**Worked example on sheets that contain tin: effective electron mass and band gap**

In the table, 14 sheets that contain tin appear with their effective electron mass and band gap. Each value was calculated with r2SCAN+rVV10 in VASP.

```json
[
  {"crystal": "GeSnSb4Te8", "form": "single layer", "electron mass (mₑ)": 0.10, "band gap (eV)": 0.6},
  {"crystal": "SnSb2Te4", "form": "single layer", "electron mass (mₑ)": 0.11, "band gap (eV)": 0.8},
  {"crystal": "SnPbTe2", "form": "2 layers", "electron mass (mₑ)": 0.12, "band gap (eV)": 0.6},
  {"crystal": "SnSe2", "form": "2 layers", "electron mass (mₑ)": 0.31, "band gap (eV)": 1.0},
  {"crystal": "GeSn2Se3S3", "form": "single layer", "electron mass (mₑ)": 0.34, "band gap (eV)": 0.9},
  {"crystal": "SnSeS", "form": "5 layers", "electron mass (mₑ)": 0.35, "band gap (eV)": 0.5},
  {"crystal": "SnS2", "form": "5 layers", "electron mass (mₑ)": 0.38, "band gap (eV)": 1.8},
  {"crystal": "SnPb3O4", "form": "2 layers", "electron mass (mₑ)": 0.49, "band gap (eV)": 1.7},
  {"crystal": "PtSnSe2S2", "form": "3 layers", "electron mass (mₑ)": 0.56, "band gap (eV)": 1.2},
  {"crystal": "SnPS3", "form": "single layer", "electron mass (mₑ)": 0.78, "band gap (eV)": 1.9},
  {"crystal": "HfSnO3", "form": "2 layers", "electron mass (mₑ)": 0.87, "band gap (eV)": 2.7},
  {"crystal": "PtSn2Se3S3", "form": "single layer", "electron mass (mₑ)": 1.00, "band gap (eV)": 1.2},
  {"crystal": "NbSn2BiO6", "form": "2 layers", "electron mass (mₑ)": 1.26, "band gap (eV)": 2.0},
  {"crystal": "ZnGeSn2O4", "form": "single layer", "electron mass (mₑ)": 1.99, "band gap (eV)": 2.7}
]
```

The 4 crystals that contain oxygen had a mean band gap of 2.3 eV, against 1.1 eV for the rest. When the crystals were compared by effective electron mass and by band gap, a larger effective electron mass was mostly matched by a larger band gap. For SnSeS compared with SnSb2Te4, the tendency was reversed. The effective electron mass was 0.35 mₑ against 0.11 mₑ, while the band gap was 0.5 eV against 0.8 eV, so SnSeS had the larger effective electron mass and still the smaller band gap.